Densities of states near the Fermi level of crystals of space group Imm2

Here are the calculated densities of states near the Fermi level of 12 crystals of space group Imm2. Method: WC, run in FLEUR. Before the calculations, the structures were relaxed with PBEsol. Unlike the other columns, the mean atomic mass follows directly from the formula.

| crystal | mean atomic mass (u) | DOS within 0.2 eV of the Fermi level (states/eV per atom) |
|---|---|---|
| Hg2SnTeSe2 | 134 | 0.30 |
| TaNbCo2Ru2 | 99 | 1.34 |
| TiTaCo2Ru2 | 91 | 1.20 |
| HfTiWN3 | 75 | 0.38 |
| FeNiPd | 74 | 0.72 |
| Co3Pd | 71 | 0.90 |
| ZrHfNbN3 | 67 | 0.33 |
| CoNiCu2 | 61 | 1.07 |
| ZrHfTiN3 | 60 | 0.38 |
| FeCoNi | 58 | 1.13 |
| AlCo2Cu2 | 54 | 0.66 |
| ZrTiNbN3 | 46 | 0.40 |

Of all crystals here, TaNbCo2Ru2 has the highest density of states near the Fermi level (1.34 states/eV per atom) and Hg2SnTeSe2 the lowest density of states near the Fermi level (0.30 states/eV per atom). Sorted by mean atomic mass, the crystals show no clear pattern in density of states near the Fermi level. With 61 u and 60 u, CoNiCu2 and ZrHfTiN3 are nearly equal in mean atomic mass. Their density of states near the Fermi level is not: 1.07 states/eV per atom versus 0.38 states/eV per atom.